For 9 crystals that contain iron, the table gives density of states near the Fermi level and net spin moment per atom as calculated with WC in FLEUR MaX-R8.1. All structures had first been relaxed, using r2SCAN. Unlike the other columns, the mean atomic mass comes from the formula alone.

| crystal | structure | mean atomic mass (u) | DOS within 0.2 eV of the Fermi level (states/eV per atom) | net moment per atom (μB) |
|---|---|---|---|---|
| Fe2O3 | R-3c | 31.9 | 1.261 | 1.4 |
| Fe3Co2Pt | P-3m1 | 80.1 | 1.176 | 2.1 |
| Fe2Ni | CdI2 type | 56.8 | 1.028 | 1.9 |
| Mn2FeCo | P4/mmm | 56.2 | 0.992 | 1.8 |
| Fe3Ni3Pt2 | P-4m2 | 91.7 | 0.970 | 1.4 |
| FeSb | P6/mmm | 88.8 | 0.921 | 1.1 |
| Fe3Ge | P6_3/mmc | 60.0 | 0.639 | 1.6 |
| GaFe2Pt | F-43m | 94.1 | 0.494 | 1.3 |
| AlInFe4B4 | Cmmm | 40.8 | 0.455 | 0.5 |

The net spin moment per atom mostly rises with the density of states near the Fermi level: a higher density of states near the Fermi level tends to mean a larger net spin moment per atom. Against this tendency, Fe2O3 has a higher density of states near the Fermi level than Mn2FeCo (1.261 states/eV per atom against 0.992 states/eV per atom) and yet a smaller net spin moment per atom (1.4 μB against 1.8 μB).